### Results for crystals that contain zinc: minimum optical phonon frequency and mean nearest-neighbour distance

The following table gives 12 crystals that contain zinc together with their minimum optical phonon frequency and mean nearest-neighbour distance, as obtained from rigid-ion Morse calculations run in LAMMPS. The column with the mean atomic mass follows from the formula alone, not from the calculations.

| crystal | structure | min. optical phonon at Γ (cm⁻¹) | mean atomic mass (u) | mean nearest-neighbour distance (Å) |
|---|---|---|---|---|
| ZnO | P4_2/mnm | 58.29 | 41 | 1.95 |
| Zn2Ni3O5 | R-3m | 100.97 | 39 | 2.09 |
| ZnCu2SiO4 | P-3m1 | −167.45 | 36 | 1.84 |
| MgZn3O4 | C2/m | 153.32 | 36 | 2.08 |
| ZnCr2O4 | spinel | 161.24 | 33 | 1.97 |
| Sc2ZnGeO6 | P-6m2 | 82.62 | 32 | 1.91 |
| Mg3Zn4O7 | Imm2 | 50.54 | 32 | 1.97 |
| Zn2SiO4 | Cmmm | −253.71 | 32 | 1.82 |
| Zn2SiO4 | I4/mmm | −143.94 | 32 | 1.83 |
| Ca3ZnO4 | R-3m | 58.79 | 31 | 2.30 |
| MgZnO2 | Cm | 120.89 | 30 | 1.97 |
| Mg4ZnO5 | Immm | 158.67 | 24 | 2.11 |

At one end of the range is Ca3ZnO4, whose mean nearest-neighbour distance is largest in the table at 2.30 Å, and at the other end is Zn2SiO4 (Cmmm), whose mean nearest-neighbour distance is smallest, at 1.82 Å. A larger mean nearest-neighbour distance and a higher minimum optical phonon frequency tend to go together in these crystals, even if not every crystal fits the pattern. One exception is worth pointing out: Ca3ZnO4 has a larger mean nearest-neighbour distance than ZnCr2O4 (2.30 Å against 1.97 Å), but its minimum optical phonon frequency is lower, 58.79 cm⁻¹ compared with 161.24 cm⁻¹. For newcomers to phonon tables: an imaginary frequency is listed as a negative number. If one appears, the structure cannot be stable in the form that was calculated.